The following table reports calculated values of the volume per atom and density for 6 crystals that contain selenium, obtained at the PET-OMAD-S level in UPET. Only the mean atomic mass is independent of the calculations, being determined by the formula alone.

| crystal | structure | volume per atom (Å³) | density (g/cm³) | mean atomic mass (u) |
|---|---|---|---|---|
| Mg4TeSe3 | R3m | 27.829 | 3.4 | 57.72 |
| MgAl2Se2S2 | I4_1md | 20.291 | 3.5 | 42.90 |
| ZnAl2Se4 | Ama2 | 23.579 | 4.4 | 62.18 |
| TaCu3Se3S | R3m | 21.406 | 6.2 | 80.07 |
| Hg6TeSe5 | R3 | 29.727 | 8.0 | 143.83 |
| Pb2TeSe | C2/m | 30.892 | 8.3 | 155.24 |

In most of these crystals a higher mean atomic mass is matched by a larger volume per atom, although this holds as a tendency rather than a rule. A counterexample is provided by TaCu3Se3S, whose mean atomic mass is higher than that of Mg4TeSe3 (80.07 u against 57.72 u) while its volume per atom is smaller (21.406 Å³ against 27.829 Å³). Those 3 crystals in the table that contain tellurium show a mean volume per atom of 29.483 Å³, the rest one of 21.759 Å³. The largest volume per atom in the set belongs to Pb2TeSe (30.892 Å³), and the smallest to MgAl2Se2S2 (20.291 Å³).